## Crystals that contain nitrogen: calculated bulk modulus, Young's modulus and volume per atom

The following table reports calculated values of the bulk modulus, Young's modulus and volume per atom for 11 crystals that contain nitrogen, obtained at the PET-OMat-S level in UPET 0.3.1.

```json
[
  {"crystal": "HfTi2NbN4", "structure": "C2/m", "bulk modulus (GPa)": 263.0, "Young's modulus (GPa)": 339.52, "volume per atom (Å³)": 10.53},
  {"crystal": "TaW2N3", "structure": "P-62m", "bulk modulus (GPa)": 352.9, "Young's modulus (GPa)": 421.36, "volume per atom (Å³)": 10.59},
  {"crystal": "InSiCN", "structure": "P3m1", "bulk modulus (GPa)": 156.6, "Young's modulus (GPa)": 260.15, "volume per atom (Å³)": 12.87},
  {"crystal": "TiNb4CN4", "structure": "C2/m", "bulk modulus (GPa)": 265.0, "Young's modulus (GPa)": 332.71, "volume per atom (Å³)": 10.89},
  {"crystal": "YInN2", "structure": "Cm", "bulk modulus (GPa)": 150.0, "Young's modulus (GPa)": 209.97, "volume per atom (Å³)": 13.89},
  {"crystal": "YSc3In2N6", "structure": "Pmm2", "bulk modulus (GPa)": 172.9, "Young's modulus (GPa)": 261.11, "volume per atom (Å³)": 12.58},
  {"crystal": "AlGa2AsN2", "structure": "Pm", "bulk modulus (GPa)": 86.3, "Young's modulus (GPa)": 119.98, "volume per atom (Å³)": 15.63},
  {"crystal": "Zr5SnN8", "structure": "F-43m", "bulk modulus (GPa)": 185.9, "Young's modulus (GPa)": 211.84, "volume per atom (Å³)": 13.76},
  {"crystal": "HfCrN2", "structure": "P-6", "bulk modulus (GPa)": 227.3, "Young's modulus (GPa)": 272.48, "volume per atom (Å³)": 10.70},
  {"crystal": "In6PN5", "structure": "Cm", "bulk modulus (GPa)": 103.1, "Young's modulus (GPa)": 114.77, "volume per atom (Å³)": 17.56},
  {"crystal": "ZrTiNbN3", "structure": "I4mm", "bulk modulus (GPa)": 247.1, "Young's modulus (GPa)": 291.70, "volume per atom (Å³)": 11.06}
]
```

The data suggest that the volume per atom is generally smaller in crystals whose Young's modulus is higher. One pair that goes against it is TaW2N3 and HfTi2NbN4. Although TaW2N3 has the higher Young's modulus, 421.36 GPa compared with 339.52 GPa, its volume per atom of 10.59 Å³ is larger than the 10.53 Å³ of HfTi2NbN4. The Young's modulus spans the range from 114.77 GPa for In6PN5 to 421.36 GPa for TaW2N3.